The table lists 13 crystals of space group P-3m1. For each, it gives the maximum atomic spin moment, degree of spin polarisation near the Fermi level and density of states near the Fermi level. The values were calculated with PBEsol in Quantum ESPRESSO.

| crystal | max. spin moment of an atom (μB) | degree of spin polarisation (%) | DOS within 0.2 eV of the Fermi level (states/eV per atom) |
|---|---|---|---|
| NbMnP2 | 1.8 | 5.2 | 0.548 |
| V2CN | 0.2 | 7.8 | 0.822 |
| CoIr2Ru3 | 1.4 | 9.7 | 1.046 |
| CrFe2 | 2.0 | 18.6 | 0.978 |
| MnFeTe2 | 3.4 | 20.2 | 0.523 |
| ZrCrSb2 | 2.8 | 25.4 | 0.614 |
| CrAuTe2 | 3.1 | 26.5 | 0.374 |
| HfCrSb2 | 2.7 | 27.6 | 0.625 |
| VFeAs2 | 1.5 | 31.0 | 0.927 |
| CrCuTe2 | 3.1 | 61.7 | 0.319 |
| CrFeTe2 | 2.9 | 67.8 | 0.490 |
| Co2NiCu3 | 1.6 | 68.3 | 1.001 |
| CoNiPd | 1.9 | 72.1 | 1.224 |

We saw a tendency in the table. Where the maximum atomic spin moment was larger, the density of states near the Fermi level was mostly lower. An exception appeared with CoNiPd. Its maximum atomic spin moment of 1.9 μB exceeded the 0.2 μB of V2CN. Its density of states near the Fermi level of 1.224 states/eV per atom was nonetheless higher than that of V2CN, which was 0.822 states/eV per atom. CoNiPd had the highest density of states near the Fermi level in the table, 1.224 states/eV per atom. CrCuTe2 had the lowest, 0.319 states/eV per atom. The 3 crystals that contain cobalt had a mean density of states near the Fermi level of 1.090 states/eV per atom. The others averaged 0.622 states/eV per atom.